## Maximum zone-centre phonon frequency without LO shift, elastic constant C44, shear modulus and mean nearest-neighbour distance for a set of crystals of space group P4/mmm

Listed here are 14 crystals of space group P4/mmm together with their maximum zone-centre phonon frequency without LO shift, elastic constant C44, shear modulus and mean nearest-neighbour distance. The calculations used MACE-MPA-0 as implemented in MACE 0.3.16.

\begin{tabular}{lrrrr}
\hline
crystal & max. phonon at Γ, no LO shift (cm⁻¹) & C44 (GPa) & shear modulus (GPa) & mean nearest-neighbour distance (Å) \\
\hline
BaZrAl2O6 & 831.32 & 125.8 & 110 & 2.020 \\
Nd2TiAlO6 & 661.64 & 90.3 & 94 & 2.061 \\
Mn2ZnFeC & 682.85 & 79.5 & 88 & 2.074 \\
RbHf2GaO6 & 705.19 & 51.9 & 76 & 2.083 \\
SrCaCu2O4 & 523.47 & 39.6 & 63 & 2.113 \\
TiTa3O8 & 585.09 & 16.5 & 58 & 2.120 \\
ZrVC2 & 654.70 & 126.9 & 152 & 2.228 \\
CoIrSi4 & 356.50 & 62.7 & 37 & 2.358 \\
Fe5CoNiPt & 230.87 & 104.3 & 59 & 2.534 \\
AgRu3 & 157.08 & 83.3 & 88 & 2.676 \\
V3Zn8Pt & 250.15 & 86.6 & 59 & 2.707 \\
FeAg & 211.30 & 69.2 & 50 & 2.716 \\
TaVW2 & 237.20 & 72.8 & 90 & 2.749 \\
Ta2RuW & 195.10 & 104.4 & 116 & 2.779 \\
\hline
\end{tabular}

Crystals with a higher shear modulus mostly have a higher elastic constant C44 as well. The trend does not hold for TaVW2 and Fe5CoNiPt. Although the shear modulus of TaVW2 is higher (90 GPa versus 59 GPa), its elastic constant C44 is lower (72.8 GPa versus 104.3 GPa). Another case runs against the tendency. The shear modulus of SrCaCu2O4 (63 GPa) is higher than that of FeAg (50 GPa), whereas the elastic constant C44 of SrCaCu2O4 (39.6 GPa) is lower than the elastic constant C44 of FeAg (69.2 GPa).